**Crystals of space group P4: lattice parameter a and density**

For 8 crystals of space group P4, we calculated lattice parameter a and density with PBEsol in the unnamed plane-wave code. The results are in the table. Mean atomic masses come from the formulas, not from the calculations.

| crystal | mean atomic mass (u) | a (Å) | density (g/cm³) |
|---|---|---|---|
| W3MoSe12 | 99.7 | 6.1630 | 5.853 |
| CrWMoTeSe12 | 87.9 | 6.1471 | 4.928 |
| W3MoS12 | 64.5 | 5.7821 | 4.464 |
| CrWMoTeS12 | 52.8 | 5.7661 | 3.418 |
| W3MoO12 | 52.5 | 5.2237 | 6.448 |
| CrWMoTeO12 | 40.7 | 5.1148 | 5.371 |
| Cr2WTeO12 | 38.0 | 5.0148 | 5.201 |
| MoSe3O12 | 32.8 | 4.8588 | 4.044 |

The mean atomic mass and the lattice parameter a put the crystals in the same order, without exception. The series W3MoO12 5.2237 Å, W3MoS12 5.7821 Å, W3MoSe12 6.1630 Å shows the lattice parameter a increasing steadily down the group.

These results say nothing about whether all the crystals can be made. Some exist only in calculations.